Comparing maximum atomic spin moment and volume per atom across crystals that contain antimony

The table lists the maximum atomic spin moment and volume per atom of 9 crystals that contain antimony. We calculate all values with PBEsol in VASP.

```
crystal,structure,max. spin moment of an atom (μB),volume per atom (Å³)
CrSb,zinc blende,3.132,27.4
TiAlIn2SbAs3,Cm,0.756,26.6
FeRuBiSbO6,R3,3.529,12.0
V2AgSb3,P-4m2,0.954,19.1
V3Sb2Se3,P-62m,1.226,19.5
NdSb,rock salt,3.004,31.4
MnCdSb2,P4/nmm,3.304,22.5
Fe2Pt2SnSb,R3m,3.050,18.7
VFeCu2Sb2,P4mm,2.396,15.9
```

At 3.529 μB, the maximum atomic spin moment of FeRuBiSbO6 is the largest maximum atomic spin moment in the table. The smallest maximum atomic spin moment belongs to TiAlIn2SbAs3, with 0.756 μB. The maximum atomic spin moment does not follow the volume per atom in any clear way here. If we split the table, the 3 crystals that contain vanadium reach a mean maximum atomic spin moment of 1.525 μB, and the rest reach 2.796 μB.